**Films with (11-20) faces: electron affinity and band gap**

Here we look at 19 films with (11-20) faces. Their electron affinity and band gap were calculated with PBE in CP2K and are given in the table. All structures used here had first been relaxed with PBEsol.

```
crystal             crystal structure                     film  electron affinity (eV)  band gap (eV)
In2SbP(11-20)                    P3m1                    4.4 Å                   3.612            1.6
GaInO3(11-20)                     R3c                    7.9 Å                   5.540            1.5
Li2HCl(11-20)                    R-3m                   11.6 Å                   1.793            3.8
PbHCl(11-20)                 P6_3/mmc                    3.9 Å                   3.671            1.2
La2O3(11-20)                    P-3m1                    7.8 Å                   1.098            2.7
Zn5Te3Se2(11-20)                  R3m                    4.2 Å                   3.023            2.4
Cd2TeSe(11-20)                   P3m1                    8.9 Å                   3.716            1.6
Mg4SiGe(11-20)                   R-3m                   11.2 Å                   3.786            0.2
In2AsP(11-20)                     R3m                    6.3 Å                   4.590            0.5
MgZnSe2(11-20)                      –  10 Å, Se at the surface                   3.598            2.3
SiSn(11-20)                      P3m1          8.5 Å, H-capped                   3.315            1.4
ZnHgSeS(11-20)                    R3m                    4.1 Å                   3.946            1.8
Al2AsP(11-20)                     R3m                    7.9 Å                   4.413            1.3
Cs2NaBr3(11-20)                 P-3m1                    9.5 Å                   1.653            3.9
SrCa3O4(11-20)                   R-3m                    6.9 Å                   1.163            2.3
Ga2AsN(11-20)                     R3m                    7.2 Å                   4.337            0.5
SrCuSb(11-20)                P6_3/mmc                    4.5 Å                   2.747            1.1
Al2Ga2InAs5(11-20)                R3m                    6.1 Å                   4.819            0.3
BN(11-20)                    wurtzite                    6.4 Å                   2.844            3.6
```

GaInO3(11-20) has the largest electron affinity here, 5.540 eV, while La2O3(11-20) has the smallest electron affinity, 1.098 eV. On the whole, the band gap goes down as the electron affinity goes up: where the electron affinity is larger, the band gap tends to be smaller.

The tendency does not hold everywhere. Compare ZnHgSeS(11-20) and SrCuSb(11-20): the electron affinity is 3.946 eV for ZnHgSeS(11-20) and 2.747 eV for SrCuSb(11-20), while the band gap is 1.8 eV for ZnHgSeS(11-20) and 1.1 eV for SrCuSb(11-20), so the band gap of ZnHgSeS(11-20) is larger. Taking only the 3 crystals that contain gallium, we get a mean electron affinity of 4.899 eV. The other crystals give 3.061 eV.